**Table of band gaps for crystals that contain chlorine**

Listed below are 10 crystals that contain chlorine with their band gaps. These are calculated values, obtained with HSE06 in the unnamed code. I should add that the mean atomic mass comes from the formula, not from the calculations.

```
crystal	structure	mean atomic mass (u)	band gap (eV)
CsCl	zinc blende	84	5.51
CsPbCl3	cubic perovskite	89	2.78
RbCl	rock salt	60	6.25
TlCl	Fm-3m	120	3.31
NaCl	zinc blende	29	6.20
CsHgCl3	cubic perovskite	88	0.51
CsCl	CsCl type	84	6.60
RbCl	Pm-3m	60	6.19
TlMnCl3	cubic perovskite	73	3.62
CdCl2	R-3m	61	4.80
```

The mean atomic mass and the band gap tend to move in opposite directions: crystals with a higher mean atomic mass mostly show a smaller band gap. For CsCl (CsCl type) and RbCl (Pm-3m) the tendency is reversed. The mean atomic mass is 84 u for CsCl (CsCl type) and 60 u for RbCl (Pm-3m), while the band gap is 6.60 eV and 6.19 eV, so that the band gap of CsCl (CsCl type) is larger despite its higher mean atomic mass. At 6.60 eV, the band gap of CsCl (CsCl type) is the largest in the table. That of CsHgCl3, at 0.51 eV, is the smallest.